We consider 7 crystals that contain barium. Their band gaps were computed in Quantum ESPRESSO 7.5 at the RPBE level and are listed below. A prior relaxation with PBE provided the crystal structures. The column for mean atomic mass is taken from the formula alone, not from the calculations.

```
crystal,structure,band gap (eV),mean atomic mass (u)
BaTiSnPbO6,P4/nmm,2.9,60.71
BaCd2Sb2,P-3m1,0.0,121.13
BaTi2PbO6,P4/mmm,1.9,53.63
BaLa3Sb3S,P-6m2,0.6,118.93
BaCd2As2,P-3m1,0.3,102.40
BaCd2P2,P-3m1,0.9,84.82
Ba2YNbO6,Fm-3m,3.1,55.25
```

On the whole, the mean atomic mass is lower where the band gap is larger. This is a tendency, not a law. Compare BaTiSnPbO6 and BaTi2PbO6. The band gap of BaTiSnPbO6 is larger, at 2.9 eV against 1.9 eV. Yet its mean atomic mass is higher: 60.71 u against 53.63 u. The band gap reaches its maximum for Ba2YNbO6 and its minimum for BaCd2Sb2. The two values are 3.1 eV and 0.0 eV. The series BaCd2P2 0.9 eV, BaCd2As2 0.3 eV, BaCd2Sb2 0.0 eV follows one group downwards. At each step the band gap becomes smaller.